Tabulated are calculated band gap and ionisation energy (LDA, Quantum ESPRESSO 7.5) for 12 films with (11-20) faces. All crystal structures had been relaxed with r2SCAN prior to these calculations.

| crystal | crystal structure | film | band gap (eV) | ionisation energy (eV) |
|---|---|---|---|---|
| CaCuP(11-20) | P6_3/mmc | 8.0 Å | 0.7 | 3.89 |
| HgCdTe2(11-20) | P3m1 | 11.5 Å | 0.8 | 5.34 |
| Mg3Se2S(11-20) | P3m1 | 6.2 Å | 2.5 | 6.09 |
| MgScGaO4(11-20) | R3m | 6.6 Å | 3.2 | 6.19 |
| Al3AsPN(11-20) | P3m1 | 7.3 Å | 1.2 | 5.47 |
| GaHgSbTe(11-20) | R3m | 4.4 Å | 1.1 | 5.28 |
| CsClO3(11-20) | R3m | 6.3 Å | 5.3 | 6.57 |
| Cs2O(11-20) | R-3m | 8.3 Å | 0.7 | 2.41 |
| Li2HCl(11-20) | R-3m | 8.3 Å | 3.3 | 5.39 |
| InAlN2(11-20) | R3m | 9.9 Å | 0.9 | 5.48 |
| Ca2BrN(11-20) | R-3m | 5.5 Å | 0.5 | 3.22 |
| ScAl2InN4(11-20) | P3m1 | 8.3 Å | 1.4 | 5.06 |

Ionisation energy and band gap tend to increase together across the table. The trend does not hold for InAlN2(11-20) and ScAl2InN4(11-20): with a higher ionisation energy (5.48 eV against 5.06 eV), InAlN2(11-20) has a smaller band gap (0.9 eV against 1.4 eV). For Al3AsPN(11-20) and Li2HCl(11-20), the ionisation energies are close (5.47 eV, 5.39 eV), the band gaps distinctly apart (1.2 eV, 3.3 eV).